Crystals of space group P6/mmm compared by density and volume per atom

Using the unnamed code with PBE, density and volume per atom were calculated for 6 crystals of space group P6/mmm. The table gives the results. The mean atomic mass is not a calculated result. It follows directly from the formula.

| crystal | density (g/cm³) | volume per atom (Å³) | mean atomic mass (u) |
|---|---|---|---|
| Sc2HfO3 | 7.2 | 12.22 | 52.73 |
| Be2B3 | 1.9 | 8.69 | 10.09 |
| NaAu | 6.1 | 29.83 | 109.98 |
| RbAg4 | 4.8 | 35.46 | 103.39 |
| Si2F3 | 3.1 | 12.29 | 22.63 |
| AgSn2 | 7.7 | 24.88 | 115.10 |

The volume per atom ranges from 8.69 Å³ for Be2B3 to 35.46 Å³ for RbAg4. The volume per atom mostly follows the mean atomic mass: the higher the one, the larger the other, with some exceptions. Not every pair fits. AgSn2 has 115.10 u for the mean atomic mass and RbAg4 has 103.39 u, but the volume per atom of AgSn2 (24.88 Å³) is smaller than that of RbAg4 (35.46 Å³).